# Calculated substitution energy and change in volume per atom for antimony-doped crystals that contain germanium

Each row is one of 7 antimony-doped crystals that contain germanium. The columns give the substitution energy and change in volume per atom. These are calculated values, obtained with PBEsol in the unnamed plane-wave code.

| crystal | crystal structure | defect | substitution energy (eV) | change in volume (%) |
|---|---|---|---|---|
| PdPt3Si3Ge | Pm | Sb-doped, cell of 32 atoms | 1.256 | 2.30 |
| SiGe7 | Pmn2_1 | Sb-doped, cell of 32 atoms | 0.604 | 2.64 |
| W5Si6Ge4 | Cm | Sb-doped, cell of 30 atoms | 1.635 | 1.78 |
| Ge2Sn | P3m1 | Sb-doped, cell of 24 atoms | 0.467 | 1.09 |
| Si6Ge3Sn2C | P1 | Sb-doped, cell of 48 atoms | 0.636 | 0.97 |
| GeSn2Te4 | P-1 | Sb-doped, cell of 35 atoms | 0.318 | 0.36 |
| Cu2GeS3 | Imm2 | Sb-doped, cell of 30 atoms | 1.889 | 2.75 |

In most cases, the change in volume per atom is larger where the substitution energy is higher. This is a tendency, not a rule. One exception is Sb-doped W5Si6Ge4. It has a higher substitution energy than Sb-doped SiGe7 (1.635 eV against 0.604 eV), but its change in volume per atom is smaller (1.78 % against 2.64 %). Among these crystals, the substitution energy of Sb-doped Cu2GeS3 is highest, at 1.889 eV. The substitution energy of Sb-doped GeSn2Te4 is lowest, at 0.318 eV.

Defect energies refer to neutral defects. Any atom added or removed comes from or goes to its pure element.